**Overview of point defects in crystals that contain aluminium with calculated outward shift of the neighbours and defect formation energy**

We calculate the outward shift of the neighbours and defect formation energy of 8 point defects in crystals that contain aluminium with SevenNet-0+D3(BJ), using SevenNet 0.13.0, and collect the values in the table below.

| crystal | crystal structure | defect | mean outward shift of neighbours (Å) | defect formation energy (eV) |
|---|---|---|---|---|
| AlIn3N4 | Pm | Al-on-In antisite (site 2 of 3), cell of 32 atoms | -0.22 | -3.0 |
| Al4GaInAs2P4 | C2 | Al-on-Ga antisite, cell of 48 atoms | -0.01 | -0.3 |
| AlGaCu2O4 | C2/m | Cu vacancy, +2.4% biaxial strain in the (10-10) plane, cell of 31 atoms | 0.08 | 1.0 |
| Al2GaP3 | P3m1 | P-on-Ga antisite, cell of 24 atoms | -0.03 | 1.3 |
| AlAs | zinc blende | As vacancy, cell of 31 atoms | -0.49 | 3.2 |
| K2NaAlF6 | Fm-3m | F vacancy, cell of 39 atoms | 0.13 | 5.0 |
| Mg3AlGaO6 | R3m | Ga vacancy, cell of 43 atoms | 0.29 | 8.1 |
| AlGa2N3 | P3m1 | Al vacancy (site 2 of 2), cell of 47 atoms | 0.28 | 9.5 |

The Al-on-In antisite in AlIn3N4 marks the lower end of the defect formation energy values with -3.0 eV, and the Al vacancy in AlGa2N3 the upper end with 9.5 eV. Crystals with a higher defect formation energy mostly have a larger outward shift of the neighbours as well. The tendency does not hold between the As vacancy in AlAs and the Al-on-Ga antisite in Al4GaInAs2P4: the defect formation energy is 3.2 eV for the As vacancy in AlAs and -0.3 eV for the Al-on-Ga antisite in Al4GaInAs2P4, but the outward shift of the neighbours is -0.49 Å for the As vacancy in AlAs and -0.01 Å for the Al-on-Ga antisite in Al4GaInAs2P4, so the As vacancy in AlAs has the smaller outward shift of the neighbours. The defect energies refer to neutral defects, with atoms exchanged with the pure elements.